**Density and density of states near the Fermi level across crystals that contain platinum**

Table entries give the density and density of states near the Fermi level for 8 crystals that contain platinum. These values come from PBE calculations carried out in Quantum ESPRESSO 7.5.

```
crystal,structure,density (g/cm³),DOS within 0.2 eV of the Fermi level (states/eV per atom)
Al2NiPt,Pmn2_1,9.10,0.354
LiCuPt,Imma,9.64,0.388
LiIn2Pt,Heusler,9.91,0.251
LaInPt,P-62m,10.22,0.717
MnCoNi5Pt,Pmmm,10.55,1.249
NiPt,R-3m,15.52,1.523
PtMo,Pmma,15.77,0.746
PdPt5,P-6m2,19.17,1.907
```

A higher density usually goes together with a higher density of states near the Fermi level in this table. The tendency does not hold for LiIn2Pt and Al2NiPt. Of the two, LiIn2Pt has the higher density, at 9.91 g/cm³ compared with 9.10 g/cm³. Its density of states near the Fermi level, however, is lower: 0.251 states/eV per atom compared with 0.354 states/eV per atom.

The density of states near the Fermi level ranges from 0.251 states/eV per atom for LiIn2Pt to 1.907 states/eV per atom for PdPt5. The density hardly separates NiPt (15.52 g/cm³) from PtMo (15.77 g/cm³). The density of states near the Fermi level does, with 1.523 states/eV per atom against 0.746 states/eV per atom.